Exercise on hydrogen interstitials: maximum gap near the Fermi level, defect formation energy and maximum shift of a host atom

For this exercise we calculated the maximum gap near the Fermi level, defect formation energy and maximum shift of a host atom of 8 hydrogen interstitials with PBEsol, using VASP, and collected the results in the table.

| crystal | crystal structure | defect | max. gap near the Fermi level (eV) | defect formation energy (eV) | max. shift of a host atom (Å) |
|---|---|---|---|---|---|
| YTaO4 | P2/c | H interstitial, cell of 25 atoms | 3.9 | 2.11 | 0.189 |
| Ba2ZrSnO6 | P4/mmm | H interstitial, cell of 31 atoms | 3.1 | 2.41 | 0.282 |
| ZnSiO3 | R32 | H interstitial, cell of 41 atoms | 3.0 | 3.17 | 0.403 |
| MgO | rock salt | H interstitial, cell of 55 atoms | 2.2 | 3.73 | 0.102 |
| AlN | P6_3/mmc | H interstitial, cell of 49 atoms | 1.9 | 2.89 | 0.087 |
| Ba3HfSn2O9 | P4/mmm | H interstitial, cell of 31 atoms | 1.8 | 1.50 | 0.380 |
| SiC | P3m1 | H interstitial, cell of 41 atoms | 1.4 | 2.75 | 0.137 |
| WO3 | ReO3 type | H interstitial, cell of 33 atoms | 0.2 | 2.37 | 0.002 |

Knowing the defect formation energy of a crystal here tells us little about its maximum shift of a host atom. With a defect formation energy of 2.41 eV and 2.37 eV, the H interstitial in Ba2ZrSnO6 and the H interstitial in WO3 are almost alike in this respect. Their maximum shift of a host atom is not: 0.282 Å against 0.002 Å. Of the crystals in the table, the H interstitial in MgO has the highest defect formation energy, 3.73 eV, and the H interstitial in Ba3HfSn2O9 has the lowest, 1.50 eV.

The defects are neutral, and their energies are for atoms exchanged with the pure elements.